# A comparison of minimum optical phonon frequency, phonon-limited resistivity at 300 K and volume per atom across crystals that contain molybdenum

For 7 crystals that contain molybdenum, the minimum optical phonon frequency, phonon-limited resistivity at 300 K and volume per atom were calculated with PBEsol using the unnamed plane-wave code, and the results are gathered in the following table. Unlike the other columns, the mean atomic mass is not calculated but simply follows from the formula of each crystal.

| crystal | structure | mean atomic mass (u) | min. optical phonon at Γ (cm⁻¹) | resistivity from phonons at 300 K (μΩ cm) | volume per atom (Å³) |
|---|---|---|---|---|---|
| NbMo2 | CdI2 type | 95 | 204 | 4.2 | 16.0 |
| WMo3 | Immm | 118 | 138 | 5.5 | 15.4 |
| PtIrWMo | Pmmm | 167 | 94 | 12.8 | 14.8 |
| Ti2CuMo | Heusler | 64 | 185 | 17.1 | 14.5 |
| WMoC | I4_1md | 97 | 129 | 21.2 | 12.1 |
| TiNbMo2N4 | P3m1 | 49 | 133 | 43.2 | 9.9 |
| TaMoC2 | P-6 | 75 | 101 | 76.6 | 11.3 |

Within this set, TaMoC2 has the highest phonon-limited resistivity at 300 K, at 76.6 μΩ cm, whereas NbMo2 has the lowest phonon-limited resistivity at 300 K, at 4.2 μΩ cm. In most cases, a crystal whose phonon-limited resistivity at 300 K is higher than that of another has the smaller volume per atom of the two, though some pairs depart from this pattern. The comparison between TaMoC2 and TiNbMo2N4 does not fit this picture. The phonon-limited resistivity at 300 K of TaMoC2 is 76.6 μΩ cm, higher than the 43.2 μΩ cm of TiNbMo2N4, but the volume per atom of TaMoC2 is larger, at 11.3 Å³ compared with 9.9 Å³.